### A table of density of states near the Fermi level and maximum shift of a host atom for point defects in crystals that contain germanium

For this exercise we take 11 point defects in crystals that contain germanium and tabulate their density of states near the Fermi level and maximum shift of a host atom, values that were calculated with PBE using GPAW.

```
crystal,crystal structure,defect,DOS within 0.4 eV of the Fermi level (states/eV per atom),max. shift of a host atom (Å)
WSiGe,I4mm,"Ge-on-Si antisite, −1% biaxial strain in the (001) plane, cell of 27 atoms",0.22,0.025
Ga3Ge2,R-3m,"Ge-on-Ga antisite (next to 9 Ga and 3 Ge), cell of 35 atoms",0.44,0.042
SiGe7,Cm,"Ge-on-Si antisite, cell of 32 atoms",0.06,0.049
Ge,Pm-3m,"B interstitial, cell of 33 atoms",0.46,0.069
W4Si7Ge,Amm2,"Si vacancy (site 3 of 5), cell of 23 atoms",0.34,0.153
Ge3C,R3m,"Ge-on-C antisite, cell of 28 atoms",0.15,0.374
Si3Ge2C,Imm2,"C-on-Ge antisite, cell of 30 atoms",0.08,0.378
Si6GeC5,Cm,"Ge-on-C antisite (site 1 of 5), cell of 24 atoms",0.12,0.380
Si3Ge5C4,Pm,"C vacancy (site 4 of 4), cell of 23 atoms",0.13,0.967
Si2GeC,Cm,"C vacancy, +2% biaxial strain in the (10-10) plane, cell of 31 atoms",0.17,1.605
Ge4SnC,P3m1,"Ge vacancy (next to 4 Ge), cell of 23 atoms",0.32,1.923
```

In this set of crystals, knowing the maximum shift of a host atom tells us little about the density of states near the Fermi level. Of all the crystals in the table, the B interstitial in Ge has the highest density of states near the Fermi level, 0.46 states/eV per atom, and the Ge-on-Si antisite in SiGe7 the lowest, 0.06 states/eV per atom.